### Computed density of states near the Fermi level and outward shift of the neighbours: point defects in crystals that contain tungsten

Using the unnamed code with r2SCAN, we computed density of states near the Fermi level and outward shift of the neighbours for 14 point defects in crystals that contain tungsten. The values follow.

| crystal | crystal structure | defect | DOS within 0.4 eV of the Fermi level (states/eV per atom) | mean outward shift of neighbours (Å) |
|---|---|---|---|---|
| WMo | C2/m | Mo vacancy (next to 4 Mo and 4 W), cell of 23 atoms | 0.5 | -0.011 |
| W4Si7Ge | Amm2 | W vacancy (next to 3 Ge and 7 Si), cell of 35 atoms | 0.1 | -0.037 |
| RuW | WC type | W-on-Ru antisite, cell of 36 atoms | 0.9 | 0.027 |
| WMoB | P3m1 | B vacancy, cell of 26 atoms | 0.5 | -0.023 |
| WSiC2 | R3m | Si-on-C antisite (4-fold site), cell of 28 atoms | 0.4 | 0.344 |
| NbWTe4 | – | Nb-on-Te antisite (next to 2 Nb and 1 W), sheet, cell of 36 atoms | 0.4 | -0.082 |
| NbW3 | P4/mmm | Nb-on-W antisite (next to 8 W), cell of 32 atoms | 0.4 | 0.019 |
| NaTiWO4 | – | Na vacancy, sheet, cell of 27 atoms | 0.3 | 0.075 |
| WMo8 | I4/mmm | W-on-Mo antisite (next to 8 Mo), cell of 27 atoms | 0.6 | 0.001 |
| Ti3WC2 | Ima2 | C vacancy (next to 4 Ti and 2 W), cell of 23 atoms | 0.6 | 0.000 |
| TaWN2 | Pmm2 | Ta-on-W antisite, cell of 32 atoms | 0.4 | 0.001 |
| TiWSiGe | Pmm2 | Ge-on-W antisite, cell of 32 atoms | 0.4 | 0.028 |
| V4W3 | I4/mmm | V-on-W antisite (8-fold site), cell of 35 atoms | 1.1 | -0.012 |
| ZrHf3WMoN6 | R3 | Hf vacancy (site 2 of 3), cell of 47 atoms | 0.4 | 0.128 |

In this set, the outward shift of the neighbours does not follow the density of states near the Fermi level in any clear way. The 3 crystals that contain silicon have a mean outward shift of the neighbours of 0.112 Å, the others one of 0.011 Å.